**Crystals that contain iron, density and maximum atomic spin moment**

Data: density and maximum atomic spin moment of 8 crystals that contain iron, each value calculated in the unnamed code with PBEsol.

```
crystal             density (g/cm³)  max. spin moment of an atom (μB)
Mg2CdFeO4 (P4/mmm)            5.053                               2.6
La2TiFeO6 (P4/mmm)            6.963                               1.4
FeCo3B4 (Pm)                  7.538                               0.7
Mn2Fe3 (C2/m)                 8.600                               2.1
Mn2Fe2Co (C2/m)               8.688                               2.2
Fe3Ni8Pt (C2/m)              10.369                               2.9
InFe3Co2Ir2 (Pmmm)           12.426                               2.9
FePd4Pt3 (I4/mmm)            15.307                               3.4
```

The maximum atomic spin moment and the density tend to rise together. Compare Mg2CdFeO4 with FeCo3B4: the maximum atomic spin moment is 2.6 μB and 0.7 μB, so Mg2CdFeO4 has the larger maximum atomic spin moment. The density of Mg2CdFeO4 (5.053 g/cm³) is nevertheless lower than that of FeCo3B4 (7.538 g/cm³).